Crystals that contain vanadium: formation energy, density, elastic constant C13 and elastic constant C33

Listed are 16 crystals that contain vanadium with their formation energy, density, elastic constant C13 and elastic constant C33, as calculated with SevenNet-0 in SevenNet.

```
crystal	formation energy (eV/atom)	density (g/cm³)	C13 (GPa)	C33 (GPa)
K2TaVS6 (P4/mmm)	-0.8050	3.83	40.01	107
V10Si3Sn3 (P-62m)	-0.1712	6.49	84.70	194
V2AlCu (P3m1)	-0.0396	5.76	136.29	231
HfVNiSi2 (I-4m2)	-0.6207	7.84	156.41	256
V2CoRuSi2 (R-3m)	-0.2407	6.04	170.00	295
ZrVCN (R3m)	-0.9721	6.49	180.85	354
ZrHfTa2Nb2V2C8 (R3m)	-0.6343	9.48	222.60	396
TiVMoN3 (P3m1)	-1.0120	6.85	298.16	403
HfVWC2 (R3m)	-0.4752	11.86	221.62	438
TaVN2 (P3m1)	-0.9574	9.37	183.47	503
HfVB2 (P4/mmm)	-0.0956	8.48	59.60	510
TiTaVN3 (P-6)	-1.0559	8.27	191.14	510
TaVCN (P-6m2)	-0.6893	9.23	160.32	568
ZrVN2 (P4/mmm)	-1.2360	6.53	177.22	648
Ta2VN3 (P-6m2)	-0.9367	12.02	163.61	692
TaVN2 (P-6m2)	-0.9148	10.51	165.65	778
```

Crystals with a higher elastic constant C33 mostly have a higher density. Against this tendency, ZrVN2 has a higher elastic constant C33 than ZrHfTa2Nb2V2C8 (648 GPa against 396 GPa) and still a lower density (6.53 g/cm³ against 9.48 g/cm³). A further deviation concerns TaVCN and HfVWC2. Although TaVCN has the higher elastic constant C33 (568 GPa, compared with 438 GPa for HfVWC2), its density is lower, at 9.23 g/cm³ compared with 11.86 g/cm³ for HfVWC2. Of the crystals listed, 8 contain nitrogen. Their mean elastic constant C33 is 557 GPa, compared with 303 GPa for the others.